In the table, calculated values of the density, mean nearest-neighbour distance and formation energy are given for 7 crystals that contain gallium. The calculations were performed with SevenNet at the SevenNet-0 level. The mean atomic mass is not a result of the calculations but follows directly from the chemical formula.

| crystal | structure | mean atomic mass (u) | density (g/cm³) | mean nearest-neighbour distance (Å) | formation energy (eV/atom) |
|---|---|---|---|---|---|
| KGaSO | Pmm2 | 39 | 3.1 | 2.196 | -1.25 |
| Ga3SbP4 | R3m | 57 | 4.2 | 2.416 | -0.25 |
| GaCuS2 | P3m1 | 49 | 4.2 | 2.265 | -0.51 |
| AlGa2As3 | Imm2 | 65 | 4.6 | 2.481 | -0.40 |
| YSc6GaN8 | P-1 | 34 | 4.8 | 2.227 | -1.67 |
| ScGa2BN4 | Pm | 31 | 4.8 | 1.778 | -0.69 |
| Nb3Ga | Pm-3n | 87 | 8.2 | 2.675 | -0.19 |

- A tendency is observed for the mean atomic mass to be higher where the formation energy is higher.
- Not every pair fits. For Ga3SbP4 the formation energy is -0.25 eV/atom and the mean atomic mass is 57 u. For AlGa2As3 they are -0.40 eV/atom and 65 u. The mean atomic mass of Ga3SbP4 is lower, although its formation energy is higher.
- Among the crystals listed, the formation energy is highest for Nb3Ga, at -0.19 eV/atom, and lowest for YSc6GaN8, at -1.67 eV/atom.